For 8 crystals of space group Pnnm that contain nitrogen, the following table gives the lattice parameter c, lattice parameter b and volume per atom as calculated with PBEsol in VASP 6.6.1.

| crystal | c (Å) | b (Å) | volume per atom (Å³) |
|---|---|---|---|
| Ti2CN | 2.96 | 5.14 | 9.66 |
| CN | 2.36 | 5.28 | 6.14 |
| Zr2N | 3.28 | 5.38 | 15.74 |
| Hf2N | 3.21 | 5.42 | 14.97 |
| Hf2CN | 3.17 | 5.48 | 11.80 |
| Zr2CN | 3.21 | 5.56 | 12.29 |
| HfMoN2 | 2.97 | 5.74 | 10.70 |
| SiN | 2.89 | 7.23 | 12.56 |

Of all the crystals in the table, Zr2N has the largest lattice parameter c at 3.28 Å, while CN has the smallest lattice parameter c at 2.36 Å. The lattice parameter c and the volume per atom mostly go up together in this table: a larger lattice parameter c usually comes with a larger volume per atom. Hf2CN goes against this: its lattice parameter c is larger than that of SiN (3.17 Å against 2.89 Å), yet its volume per atom is smaller (11.80 Å³ against 12.56 Å³). Swapping one element for the next heavier one in its group does not change the lattice parameter c consistently, as this series shows: Ti2CN 2.96 Å, Zr2CN 3.21 Å, Hf2CN 3.17 Å.